## Calculated density of states near the Fermi level, work function and surface energy for films with (110) faces

The following table holds calculated values of the density of states near the Fermi level, work function and surface energy for 14 films with (110) faces. The calculations were done with PBE in SIESTA.

| crystal | crystal structure | film | DOS within 0.2 eV of the Fermi level (states/eV per atom) | work function (eV) | surface energy (J/m²) |
|---|---|---|---|---|---|
| IrRu(110) | P4/mmm | 11.4 Å | 1.258 | 4.863 | 3.332 |
| FeCo(110) | CsCl type | 6.0 Å | 0.742 | 4.599 | 2.588 |
| TiSiGe(110) | F222 | 6.4 Å | 0.473 | 4.510 | 1.550 |
| TaCo2Ag(110) | Heusler | 6.4 Å | 0.900 | 4.472 | 2.241 |
| AlFe(110) | CsCl type | 8.0 Å | 0.947 | 4.326 | 1.940 |
| AlNi2Sb(110) | Pmm2 | 7.2 Å | 0.492 | 4.210 | 0.717 |
| In(110) | bcc | 5.4 Å | 0.666 | 3.784 | 0.374 |
| ZrTiC2(110) | P4/mmm | 6.8 Å | 0.263 | 3.741 | 1.608 |
| ScRu(110) | CsCl type | 9.1 Å | 0.968 | 3.600 | 1.958 |
| Zr2CuOs(110) | P4/mmm | 9.2 Å | 0.784 | 3.396 | 1.821 |
| NbMnN(110) | I4_1md | 4.5 Å | 0.688 | 3.116 | 2.066 |
| HfNbC2(110) | P4/mmm | 4.6 Å | 0.323 | 3.075 | 1.746 |
| Li(110) | fcc | 10.7 Å | 0.499 | 2.340 | 0.617 |
| LuH2(110) | fluorite | 7.1 Å | 0.220 | 1.654 | 1.304 |

The density of states near the Fermi level ranges from 0.220 states/eV per atom for LuH2(110) to 1.258 states/eV per atom for IrRu(110). A tendency can be seen for the surface energy to be higher where the density of states near the Fermi level is higher. An exception is seen with In(110) and ZrTiC2(110): In(110) has the higher density of states near the Fermi level (0.666 states/eV per atom against 0.263 states/eV per atom), yet its surface energy (0.374 J/m²) is lower than that of ZrTiC2(110) (1.608 J/m²).